The density and Young's modulus shown here for 8 crystals that contain indium were not measured but calculated, with PBE+D3 as implemented in SIESTA 5.4.2. The mean atomic mass required no calculation of the crystal and was obtained from the formula alone.

\begin{tabular}{lrrr}
\hline
crystal & density (g/cm³) & mean atomic mass (u) & Young's modulus (GPa) \\
\hline
AlGa2InO6 (R3) & 6.04 & 37.7 & 234.3 \\
InAgI4 (P2/m) & 5.58 & 121.7 & 24.6 \\
In4As3P (P-43m) & 5.22 & 89.4 & 66.5 \\
GaInSe2 (R3m) & 5.13 & 85.6 & 40.8 \\
AlIn2Sb3 (I-4m2) & 5.09 & 103.7 & 59.3 \\
LiInTe2 (I-42d) & 4.76 & 94.2 & 35.0 \\
GaInP2 (P-4m2) & 4.35 & 61.6 & 97.3 \\
GaInS2 (R3m) & 4.24 & 62.2 & 46.3 \\
\hline
\end{tabular}

In most cases, a higher mean atomic mass was accompanied by a lower Young's modulus. This did not hold for In4As3P and GaInS2. The mean atomic mass of In4As3P, 89.4 u, exceeded that of GaInS2, 62.2 u, but the Young's modulus of In4As3P was higher, at 66.5 GPa against 46.3 GPa. The 4 crystals that contain gallium had a mean Young's modulus of 104.7 GPa, against 46.4 GPa for the others.